Calculated mean nearest-neighbour distance, band gap and density of crystals of space group R-3c

In the table that follows, 14 crystals of space group R-3c are listed together with their mean nearest-neighbour distance, band gap and density, as calculated with r2SCAN in the unnamed code. Unlike the other quantities, the mean atomic mass follows from the formula and is not a calculated result.

```
crystal,mean nearest-neighbour distance (Å),band gap (eV),mean atomic mass (u),density (g/cm³)
ScBO3,1.528,4.81,20.75,3.4
Sc2O3,2.065,4.75,27.58,3.9
NiCO3,1.441,3.05,23.74,4.4
LiNbO3,1.967,2.98,29.57,4.6
Cs6Br3ClO,3.152,2.33,98.97,3.9
Mg3N2,2.089,1.82,20.19,2.8
SeO3,1.811,1.22,31.74,5.5
LiBiO3,1.945,1.02,52.78,7.4
LaAl7Au3,2.659,0.00,83.52,7.5
LuAl7Au3,2.629,0.00,86.80,8.2
Ni3C,1.867,0.00,47.02,8.1
Al5W,2.712,0.00,53.12,5.8
Mo2O3,2.049,0.00,47.98,7.6
Ag2Br3,2.773,0.00,91.09,5.7
```

Averaged over the 8 crystals that contain oxygen, the band gap amounts to 2.52 eV. For the rest of the table the corresponding mean is 0.30 eV. Crystals with a larger band gap tend to have a lower density. An exception is provided by NiCO3 and Mg3N2. The band gap is larger for NiCO3, at 3.05 eV compared with 1.82 eV, yet the density of NiCO3 is higher, at 4.4 g/cm³ compared with 2.8 g/cm³.